This table gives band gaps for 16 crystals that contain selenium. The values are not measured. They were calculated with LAK, using VASP. The structures used here are not relaxed with the same method. They were relaxed earlier with r2SCAN+D3(BJ). Unlike the other columns, the mean atomic mass is fixed by the formula and needs no calculation.

| crystal | structure | band gap (eV) | mean atomic mass (u) |
|---|---|---|---|
| Hf4SeS7 | P3m1 | 1.134 | 84.78 |
| ZrSe2 | P4_2/nmc | 0.912 | 83.06 |
| Re2TeSeS2 | P3m1 | 0.000 | 107.19 |
| Hf2W2SeS7 | Pm | 0.000 | 85.67 |
| Pt2Se3S | P2/m | 0.285 | 109.86 |
| PtSeS | P3m1 | 0.361 | 102.04 |
| ReSeS | R3m | 0.000 | 99.08 |
| ReMoTe2Se2 | P3m1 | 0.000 | 115.88 |
| BiSbTe2Se | R3m | 0.482 | 132.98 |
| InSbTe2Se | R3m | 0.485 | 114.15 |
| MoSnSeS3 | P3m1 | 0.302 | 64.97 |
| NbW3SeS7 | P3m1 | 0.000 | 78.98 |
| Pt4TeSe4S3 | Cm | 0.000 | 110.00 |
| W2Sn2SeS7 | Pm | 0.000 | 75.71 |
| Mo4Se5S3 | Cm | 1.049 | 72.90 |
| Mo4TeSe4S3 | Cm | 0.685 | 76.96 |

The band gap does not follow the mean atomic mass in any clear way for these crystals. Whether each of these crystals can be made is not something this kind of calculation can tell. Some of them exist only on paper.